## Results for crystals of four elements: density of states at the Fermi level and maximum atomic spin moment

The table below contains 7 crystals of four elements, together with their density of states at the Fermi level and maximum atomic spin moment as calculated in FLEUR with LDA (VWN). Prior to the calculations, each crystal structure had been relaxed with PBEsol. The mean atomic mass is given by the formula of each crystal and does not come from the calculations.

| crystal | mean atomic mass (u) | DOS at the Fermi level (states/eV per atom) | max. spin moment of an atom (μB) |
|---|---|---|---|
| La2MnCoPb2 (P-4m2) | 134.3 | 1.14 | 3.303 |
| Gd2MnCoPb2 (P-4m2) | 140.5 | 1.02 | 6.956 |
| Y2MnCoPb2 (P-4m2) | 117.7 | 0.95 | 3.213 |
| Mn2AlGaGe2 (P4mm) | 58.6 | 0.80 | 1.662 |
| HfVCoSi2 (I-4m2) | 68.9 | 0.68 | 0.719 |
| Lu2TiCoO6 (Fm-3m) | 55.3 | 0.25 | 0.713 |
| La2TiCoO6 (Fm-3m) | 48.1 | 0.22 | 0.865 |

On the whole, a higher mean atomic mass goes together with a higher density of states at the Fermi level in this table. The tendency does not hold for every pair. For Gd2MnCoPb2, the mean atomic mass is higher than for La2MnCoPb2 (140.5 u and 134.3 u), but the density of states at the Fermi level is lower (1.02 states/eV per atom and 1.14 states/eV per atom). Not all of the crystals considered here are necessarily accessible, since calculations of this kind do not decide that, and some exist only on paper.